**Poisson's ratio and bulk modulus: results for crystals that contain gallium**

Calculations with MACE-MPA-0 in MACE gave Poisson's ratio and bulk modulus for 13 crystals that contain gallium, as tabulated below.

| crystal | structure | Poisson's ratio | bulk modulus (GPa) |
|---|---|---|---|
| V12Ga3Si | Fm-3 | 0.36 | 121.17 |
| ZnGa2In2CdO8 | Pm | 0.35 | 141.65 |
| GaB3Sb4 | P-43m | 0.31 | 88.43 |
| GaCo | CsCl type | 0.31 | 177.84 |
| Sc4Ga2Ge3O15 | Cc | 0.31 | 135.90 |
| YAlGaN3 | Cm | 0.31 | 149.13 |
| GaIn2AsP2 | Imm2 | 0.31 | 66.58 |
| AlGaInAsP2 | Cm | 0.30 | 73.33 |
| GaB3SbAs3 | Pmm2 | 0.30 | 99.87 |
| GaAs | wurtzite | 0.29 | 65.84 |
| GaFe3Co4 | P4/mmm | 0.28 | 205.30 |
| Sc3GaN4 | C2/m | 0.25 | 198.83 |
| Sc6Ga2O | Fm-3m | 0.25 | 77.69 |

The data show no consistent pattern between Poisson's ratio and bulk modulus. GaFe3Co4 has the highest bulk modulus, 205.30 GPa, and GaAs the lowest, 65.84 GPa. The 4 entries that contain arsenic have an average bulk modulus of 76.41 GPa, compared with 143.99 GPa for all other entries.